# Crystals that contain molybdenum and their calculated mean nearest-neighbour distance, density and minimum optical phonon frequency

For 9 crystals that contain molybdenum, the mean nearest-neighbour distance, density and minimum optical phonon frequency were obtained from PET-OMAD-S calculations in UPET and are collected in the following table. The mean atomic mass in the table is not a result of the calculations but follows directly from the chemical formula.

| crystal | structure | mean nearest-neighbour distance (Å) | mean atomic mass (u) | density (g/cm³) | min. optical phonon at Γ (cm⁻¹) |
|---|---|---|---|---|---|
| Ba2TiMoO6 | P4/mmm | 2.149 | 51 | 6.70 | 103.2 |
| RuMo | P4/mmm | 2.717 | 99 | 11.41 | 148.8 |
| ZrMoH2O6 | R-3 | 1.557 | 29 | 5.26 | −1424.0 |
| Ti2RuMo | P4/mmm | 2.659 | 73 | 8.28 | 145.8 |
| Ta2MoS8 | Cmmm | 2.317 | 65 | 4.36 | 13.8 |
| TiMoS4 | Cmmm | 2.355 | 45 | 4.11 | 65.3 |
| TaW2Mo | Pmmm | 2.743 | 161 | 16.72 | 139.2 |
| IrWMoO9 | P4mm | 1.887 | 51 | 6.30 | −212.6 |
| NbMo4 | R-3m | 2.652 | 95 | 9.78 | 64.2 |

The highest minimum optical phonon frequency in the table is found for RuMo (148.8 cm⁻¹), and the lowest for ZrMoH2O6 (−1424.0 cm⁻¹). A higher minimum optical phonon frequency is generally accompanied by a larger mean nearest-neighbour distance, although the trend is not strict.

An exception is found for Ba2TiMoO6 and NbMo4. The minimum optical phonon frequency of Ba2TiMoO6 is higher (103.2 cm⁻¹ against 64.2 cm⁻¹), yet its mean nearest-neighbour distance is smaller (2.149 Å against 2.652 Å). When the crystals are grouped, the 3 that contain oxygen show a mean minimum optical phonon frequency of −511.1 cm⁻¹, while the remainder show 96.2 cm⁻¹.

As is conventional, imaginary phonon frequencies are reported as negative numbers in the table. A structure for which such a frequency is found is not stable in this form.